Calculated values of elastic constant C11 and elastic constant C33 for crystals that contain zirconium

The following table gives the elastic constant C11 and elastic constant C33 for 8 crystals that contain zirconium. These values come from LDA calculations carried out in GPAW.

```
crystal	C11 (GPa)	C33 (GPa)
ZrSeS (P3m1)	131.13	49.7
ZrVC2 (P4/mmm)	510.35	608.9
ZrTaCN (P4/mmm)	593.16	674.9
CaZrAl2Pb2 (I4mm)	116.87	113.0
Sr2ZrPbO6 (P4/mmm)	264.73	313.3
ZrGeO4 (I-4m2)	342.78	278.2
ZrPI (P3m1)	101.12	52.9
ZrHfN2 (P4/mmm)	522.79	662.2
```

Values of the elastic constant C33 lie between 49.7 GPa, for ZrSeS, and 674.9 GPa, for ZrTaCN. The elastic constant C33 mostly increases together with the elastic constant C11. Compared with CaZrAl2Pb2, ZrSeS has a higher elastic constant C11 (131.13 GPa against 116.87 GPa) but a lower elastic constant C33 (49.7 GPa against 113.0 GPa), contrary to the trend.